The table below lists the defect formation energy and density of states near the Fermi level of 8 point defects in crystals that contain tin. All values were calculated with PBE+D3(BJ) in GPAW.

```
crystal     crystal structure                                               defect  defect formation energy (eV)  DOS within 0.4 eV of the Fermi level (states/eV per atom)
PtSnSe4                 P-3m1                    Pt interstitial, cell of 25 atoms                           1.0                                                       0.23
TaSnS4                   P2/m                  Sn-on-Ta antisite, cell of 24 atoms                           1.8                                                       0.26
ReMoSn2S8                P3m1     S-on-Sn antisite (site 2 of 2), cell of 36 atoms                           1.6                                                       0.27
Pt2Sn2Se7S               P3m1  Pt vacancy (next to 3 S and 3 Se), cell of 35 atoms                           3.4                                                       0.33
TiSn3Se8                 P2/m           Se vacancy (site 1 of 3), cell of 23 atoms                           0.9                                                       0.35
GeSnSe4                 P-3m1   Sn-on-Se antisite (next to 3 Sn), cell of 24 atoms                           0.1                                                       0.36
TiSn2Se6                  R-3                         Se vacancy, cell of 35 atoms                           0.7                                                       0.38
ZrSnTe4                  P2/m                    Sn interstitial, cell of 25 atoms                          -0.3                                                       0.45
```

The highest density of states near the Fermi level in the table is found for the Sn interstitial in ZrSnTe4 (0.45 states/eV per atom), and the lowest density of states near the Fermi level for the Pt interstitial in PtSnSe4 (0.23 states/eV per atom). A higher defect formation energy mostly goes with a lower density of states near the Fermi level in this table, but not in every case. Not all crystals follow the trend, as the Pt vacancy in Pt2Sn2Se7S and the Pt interstitial in PtSnSe4 show. The defect formation energy is higher for the Pt vacancy in Pt2Sn2Se7S (3.4 eV versus 1.0 eV), but the density of states near the Fermi level of the Pt vacancy in Pt2Sn2Se7S, 0.33 states/eV per atom, is higher than that of the Pt interstitial in PtSnSe4, 0.23 states/eV per atom. Neutral defects are assumed, and the defect energies are calculated for atoms exchanged with the pure elements.